Calculated effective hole mass and minimum direct gap of crystals of space group Pnma

For 9 crystals of space group Pnma I computed effective hole mass and minimum direct gap at the PBEsol level in VASP. The table gives the values. Unlike the other values, the mean atomic mass follows from the formula alone.

| crystal | hole mass (mₑ) | minimum direct gap (eV) | mean atomic mass (u) |
|---|---|---|---|
| LaYSe3 | 0.389 | 1.69 | 92.9 |
| SnTeO4 | 1.740 | 1.53 | 51.7 |
| MgInBr3 | 0.807 | 2.15 | 75.8 |
| K2S | 1.886 | 2.35 | 36.8 |
| Ba2SnO4 | 1.291 | 2.83 | 65.3 |
| BaCO3 | 1.404 | 4.38 | 39.5 |
| Sc2SnO5 | 4.325 | 3.00 | 36.1 |
| Sr3AsN | 0.420 | 0.68 | 70.4 |
| Li2S | 0.712 | 3.96 | 15.3 |

- Of all the crystals, BaCO3 has the largest minimum direct gap, at 4.38 eV, and Sr3AsN has the smallest, at 0.68 eV.
- Sorting by minimum direct gap shows a tendency: the crystals with a larger minimum direct gap mostly have a lower mean atomic mass.
- An exception is LaYSe3: its minimum direct gap (1.69 eV) is larger than that of Sr3AsN (0.68 eV), yet its mean atomic mass (92.9 u) is higher than that of Sr3AsN (70.4 u).
- I record a further deviation for MgInBr3 relative to SnTeO4: the minimum direct gap of MgInBr3 (2.15 eV) is larger than that of SnTeO4 (1.53 eV), whereas the mean atomic mass of MgInBr3 (75.8 u) is higher than that of SnTeO4 (51.7 u).